In this round I calculated work function and density of states near the Fermi level for 7 films with (010) faces that contain gallium using VASP 6.6.1 with r2SCAN, and I list the values here.

```
crystal            crystal structure    film  work function (eV)  DOS within 0.2 eV of the Fermi level (states/eV per atom)
ScZrGa2Ge2(010)                 Amm2   7.7 Å               4.113                                                       0.47
CaGaPt(010)                     Pnma   8.8 Å               3.564                                                       0.54
GaNiIrBi(010)                 Pmn2_1  10.5 Å               4.298                                                       0.60
Lu2AlGaB8(010)                  Amm2   9.2 Å               4.213                                                       0.33
GaNiPdAs(010)                 Pmn2_1  11.3 Å               4.870                                                       0.46
ZrGa2(010)                      Cmmm  19.2 Å               3.953                                                       0.36
Al2GaInTe3Se(010)               Immm  14.6 Å               4.186                                                       0.42
```

Knowing the work function of a crystal here tells me little about its density of states near the Fermi level. Of the crystals in the table, GaNiPdAs(010) has the largest work function (4.870 eV) and CaGaPt(010) the smallest work function (3.564 eV).